**Change in volume per atom and substitution energy for a set of point defects in crystals that contain tungsten**

This entry records calculated change in volume per atom and substitution energy for 12 point defects in crystals that contain tungsten. All values were obtained with PBEsol as implemented in the unnamed plane-wave code.

| crystal | crystal structure | defect | change in volume (%) | substitution energy (eV) |
|---|---|---|---|---|
| HfW2 | cubic Laves | Na-doped, cell of 24 atoms | 0.10 | 4.69 |
| VW3Si6Ge2 | C2/m | Ga-doped, cell of 36 atoms | 0.54 | 0.66 |
| WP | WC type | B-doped, cell of 36 atoms | -1.24 | 0.50 |
| W3MoSi8 | P2/m | Mn-doped, cell of 24 atoms | -1.56 | 0.45 |
| TiW | Cmmm | Hf-doped, cell of 32 atoms | 0.85 | 0.45 |
| Ta15W | Pm-3m | Zr-doped, cell of 32 atoms | 0.64 | 0.38 |
| TaW | P2/m | V-doped, cell of 32 atoms | -0.79 | 0.10 |
| W4Mo | R-3m | Nb-doped, cell of 35 atoms | 0.34 | -0.31 |
| WO3 | Pmmn | Ta-doped, −1% biaxial strain in the (100) plane, cell of 32 atoms | 0.86 | -0.42 |
| WMo | C2/m | V-doped, cell of 24 atoms | -0.72 | -0.45 |
| W3Si5Ge | Fmm2 | Mo-doped, cell of 27 atoms | -0.06 | -0.50 |
| WSi2 | P6_222 | Nb-doped, cell of 27 atoms | 0.77 | -0.98 |

The change in volume per atom and the substitution energy do not appear to be related in any clear way here. The highest substitution energy in the table belongs to Na-doped HfW2, at 4.69 eV. The lowest belongs to Nb-doped WSi2, at -0.98 eV.